# Crystals that contain arsenic: density, mean nearest-neighbour distance and formation energy

Calculated values of density, mean nearest-neighbour distance and formation energy are reported here for 9 crystals that contain arsenic. All calculations used PET-MAD-S 1.6 as implemented in UPET 0.3.1.

```
crystal     structure  density (g/cm³)  mean nearest-neighbour distance (Å)  formation energy (eV/atom)
MgGeAsP           R3m            3.528                               2.4125                       -0.19
Na2Li2AsBr        R3m            2.335                               2.6852                       -0.97
Zn2GeSnAs4        I-4            5.392                               2.4720                       -0.24
Al2AsN             Cm            3.761                               2.0795                       -0.74
AlIn2Sb2As         Pm            5.170                               2.6343                       -0.28
Na2AgAs          Cmcm            4.182                               2.7849                       -0.48
WAs2             C2/m           10.774                               2.5547                       -0.08
Ga3As2P        Cmc2_1            4.922                               2.3948                       -0.45
Al2GaAsP2        P3m1            3.395                               2.3840                       -0.63
```

Crystals with a higher formation energy tend to have a higher density as well. MgGeAsP and Ga3As2P do not follow this tendency. MgGeAsP has the higher formation energy (-0.19 eV/atom against -0.45 eV/atom), but its density is lower (3.528 g/cm³ against 4.922 g/cm³). WAs2 has the highest formation energy, at -0.08 eV/atom. Na2Li2AsBr has the lowest, at -0.97 eV/atom. The results do not address whether each crystal can be made. Not all of them have been made, and some exist only on paper.